### Computed Poisson's ratio and volume per atom of crystals that contain cobalt

For 19 crystals that contain cobalt, the Poisson's ratio and volume per atom were computed with PET-OMat-S in UPET 0.3.1. The table shows them.

| crystal | structure | Poisson's ratio | volume per atom (Å³) |
|---|---|---|---|
| CrCoTe4 | P2_1/c | 0.217 | 22.2 |
| Al4CoPtRu2 | P4/mmm | 0.280 | 13.4 |
| Fe14CoPd | Pm-3m | 0.283 | 11.9 |
| Co7Pd | Fmmm | 0.293 | 11.5 |
| Fe2CoNiPd2 | Amm2 | 0.295 | 12.8 |
| CoPt | P4/nmm | 0.310 | 13.4 |
| FeCo8Se8 | Fm-3m | 0.314 | 16.2 |
| VAlCoCu | P4mm | 0.314 | 12.4 |
| Co2Si3Ge | Pn-3m | 0.321 | 13.5 |
| CoNi4Cu2Pt | P3m1 | 0.329 | 11.9 |
| Co4SiGe3 | Pm | 0.336 | 12.9 |
| ZnCo | CsCl type | 0.337 | 11.9 |
| Mn2FeCo | F-43m | 0.342 | 11.3 |
| HfCo3 | R-3m | 0.349 | 12.8 |
| Co3SiGe | P-6m2 | 0.355 | 12.5 |
| Fe4Co3Pd | Cmmm | 0.369 | 12.1 |
| NbCoSi2 | P4/mmm | 0.371 | 13.4 |
| CoSnN2 | P3m1 | 0.375 | 13.1 |
| Fe4Co2NiPt | Amm2 | 0.378 | 12.1 |

The Poisson's ratio is highest for Fe4Co2NiPt (0.378) and lowest for CrCoTe4 (0.217). The volume per atom does not follow the Poisson's ratio in any clear way in this set.